Calculations with WC, carried out in Elk, provided the Fermi velocity and density of states near the Fermi level of the 17 crystals that contain silver given in the table. The structures used here were obtained from a previous relaxation with PBEsol. Unlike the other columns, the mean atomic mass is not obtained from the calculations but from the formula of each crystal.

| crystal | mean atomic mass (u) | mean Fermi velocity (×10⁵ m/s) | DOS within 0.2 eV of the Fermi level (states/eV per atom) |
|---|---|---|---|
| AgO (P4_2/mmc) | 61.93 | 3.59 | 0.44 |
| Zr2Ag (I4/mmm) | 96.77 | 4.10 | 0.66 |
| ScCdAg2 (Heusler) | 93.28 | 5.17 | 0.63 |
| AgMo (Cmmm) | 101.91 | 5.62 | 0.69 |
| Ni2AgSn (Heusler) | 85.99 | 6.31 | 0.55 |
| AgAu2Sn (P-6m2) | 155.13 | 7.55 | 0.51 |
| AlAg (NiAs type) | 67.43 | 8.25 | 0.33 |
| AlAg (Pmmn) | 67.43 | 9.29 | 0.23 |
| GaCuAg (P3m1) | 80.38 | 9.79 | 0.30 |
| LiAg (CsCl type) | 57.41 | 10.18 | 0.30 |
| LiCdAg2 (Heusler) | 83.77 | 11.85 | 0.30 |
| LiAg2Sn (Heusler) | 85.35 | 12.13 | 0.23 |
| LiAlAgAu (F-43m) | 84.69 | 12.14 | 0.26 |
| AlAg3 (Fm-3m) | 87.65 | 13.39 | 0.26 |
| CdAg2Au (Heusler) | 131.28 | 13.57 | 0.28 |
| MgCdAg2 (Heusler) | 88.11 | 13.74 | 0.26 |
| ZnAg (CsCl type) | 86.62 | 14.65 | 0.24 |

- Where the density of states near the Fermi level is higher, the Fermi velocity is mostly lower.
- Counter to this tendency, the Fermi velocity of CdAg2Au (13.57 ×10⁵ m/s) is higher than that of AlAg (Pmmn) (9.29 ×10⁵ m/s), even though the density of states near the Fermi level of CdAg2Au is higher (0.28 states/eV per atom vs 0.23 states/eV per atom).
- Of the crystals listed, ZnAg has the highest Fermi velocity (14.65 ×10⁵ m/s) and AgO the lowest Fermi velocity (3.59 ×10⁵ m/s).